### A table of mean nearest-neighbour distance and density for crystals that contain arsenic

The table below collects the mean nearest-neighbour distance and density for 13 crystals that contain arsenic, computed with vdW-DF-cx in VASP 6.6.1. As for the mean atomic mass, that's read straight off the formula rather than computed.

| crystal | mean nearest-neighbour distance (Å) | mean atomic mass (u) | density (g/cm³) |
|---|---|---|---|
| Pd2BiAs (P-6m2) | 2.6867 | 124.19 | 10.398 |
| Sn2AsI (R-3m) | 3.0101 | 109.81 | 6.086 |
| In5Sb2As3 (C2) | 2.6862 | 104.24 | 5.585 |
| Ge2As2Te5 (P-3m1) | 2.9011 | 103.68 | 6.369 |
| AlGa3Bi2As2 (Cmm2) | 2.5629 | 100.49 | 6.114 |
| LaPd2As2 (I4/mmm) | 2.6770 | 100.32 | 8.666 |
| LaPd2AsP (I4mm) | 2.5726 | 91.53 | 8.323 |
| In5As3P2 (C2) | 2.5850 | 86.08 | 5.226 |
| AlGa3Sb2As2 (Cmm2) | 2.5308 | 78.69 | 5.046 |
| GaAs (zinc blende) | 2.4594 | 72.32 | 5.244 |
| Al3InAs4 (Amm2) | 2.4832 | 61.93 | 4.226 |
| AlAs (wurtzite) | 2.4640 | 50.95 | 3.663 |
| AlBAs2 (R3m) | 2.1902 | 46.91 | 4.233 |

If we look down the mean nearest-neighbour distance column, Sn2AsI has the largest mean nearest-neighbour distance, 3.0101 Å, while AlBAs2 has the smallest mean nearest-neighbour distance, 2.1902 Å. There's a trend here: go to a larger mean nearest-neighbour distance and the mean atomic mass tends to be higher too. Take In5As3P2 and AlGa3Bi2As2, though. The mean nearest-neighbour distance of In5As3P2 is larger, 2.5850 Å to 2.5629 Å, but its mean atomic mass, at 86.08 u, is lower than the 100.49 u of AlGa3Bi2As2.